# Calculated band gap, mean nearest-neighbour distance and density for crystals of two elements

We calculated the band gap, mean nearest-neighbour distance and density of 9 crystals of two elements with PBE0, using VASP. The results are shown in the table below. The mean atomic mass is given for reference. It follows from the formula and is not something the calculations produce.

| crystal | structure | band gap (eV) | mean nearest-neighbour distance (Å) | mean atomic mass (u) | density (g/cm³) |
|---|---|---|---|---|---|
| HgS | wurtzite | 1.066 | 2.563 | 116 | 7.4 |
| InN | wurtzite | 1.372 | 2.156 | 64 | 6.9 |
| CdTe | P6_422 | 1.505 | 2.864 | 120 | 6.4 |
| ZnTe | P6_422 | 1.925 | 2.693 | 96 | 6.2 |
| BaO | rock salt | 4.028 | 2.764 | 77 | 6.0 |
| InAs | wurtzite | 1.099 | 2.636 | 95 | 5.6 |
| BeO | rock salt | 11.099 | 1.805 | 13 | 3.5 |
| ScN | zinc blende | 4.356 | 2.110 | 29 | 3.4 |
| Si3N4 | P6_3/m | 6.564 | 1.729 | 20 | 3.2 |

Comparing any two crystals in the table, the one with the higher mean atomic mass will usually have the larger mean nearest-neighbour distance too. This is a general pattern rather than a rule without exceptions. One exception is given by HgS and BaO, with values of mean atomic mass of 116 u and 77 u and values of mean nearest-neighbour distance of 2.563 Å and 2.764 Å. Here the crystal with the higher mean atomic mass, HgS, has the smaller mean nearest-neighbour distance. The crystal with the largest mean nearest-neighbour distance is CdTe (2.864 Å), and the one with the smallest mean nearest-neighbour distance is Si3N4 (1.729 Å).